**Results for crystals of space group R-3m: volume per atom and maximum atomic spin moment**

Calculated volume per atom and maximum atomic spin moment for 13 crystals of space group R-3m are tabulated here. Method: PBE+U, program: VASP. Mean atomic mass comes from the formula alone, not from the calculations.

| crystal | mean atomic mass (u) | volume per atom (Å³) | max. spin moment of an atom (μB) |
|---|---|---|---|
| Li4Ni3WO8 | 32.23 | 9.4 | 1.76 |
| MnNi3Cu4O8 | 38.32 | 9.7 | 4.32 |
| Li5CrF8 | 17.05 | 10.4 | 2.91 |
| LiZn2Cr3O8 | 30.12 | 10.5 | 2.57 |
| Na4Fe3NiO8 | 27.89 | 10.9 | 4.24 |
| Zn2Fe3NiO8 | 34.64 | 10.9 | 4.27 |
| Cr3Ag2BiO8 | 50.62 | 12.9 | 2.92 |
| Fe3Cu3MoO8 | 38.81 | 13.7 | 3.73 |
| SrV3NiO8 | 32.86 | 14.2 | 1.77 |
| Eu4Fe3C6 | 65.19 | 14.4 | 6.87 |
| Rb4Ni3HgF12 | 47.33 | 16.7 | 1.83 |
| Cs2HfNi3F12 | 47.13 | 17.0 | 1.84 |
| VTl3F6 | 77.81 | 20.7 | 1.89 |

This table shows no consistent relation between the volume per atom and the maximum atomic spin moment. Averaged over the 4 crystals that contain iron, the maximum atomic spin moment is 4.78 μB, against 2.42 μB for the remaining ones.

Some of these crystals exist only on paper, and the calculations do not tell which of them can be made.